Here we look at 9 crystals of space group P4mm. For each of them the table gives the maximum zone-centre phonon frequency without LO shift and volume per atom, calculated with PET-OMAD-S in UPET.

```
crystal     max. phonon at Γ, no LO shift (cm⁻¹)  volume per atom (Å³)
CrMoO6                                    1047.2                13.596
CrWO6                                     1033.3                13.165
IrWMoO9                                    890.6                13.527
Ti2CuAu                                    294.2                15.106
BaCu2AsP                                   292.1                23.200
SrHfSb2S2                                  283.5                23.741
TiCuRhW                                    271.9                14.086
BaHg2AsP                                   245.2                29.429
BaZrAg2Sb4                                 162.4                25.261
```

Among the crystals in the table, BaHg2AsP has the largest volume per atom (29.429 Å³), and CrWO6 has the smallest volume per atom (13.165 Å³). The volume per atom and the maximum zone-centre phonon frequency without LO shift tend to move in opposite directions: where the volume per atom is larger, the maximum zone-centre phonon frequency without LO shift is mostly lower. An exception is BaCu2AsP. Its volume per atom (23.200 Å³) is larger than that of TiCuRhW (14.086 Å³), while its maximum zone-centre phonon frequency without LO shift (292.1 cm⁻¹) is higher than that of TiCuRhW (271.9 cm⁻¹). Among the crystals, 3 contain barium. Their mean volume per atom is 25.963 Å³, against 15.537 Å³ for the other crystals.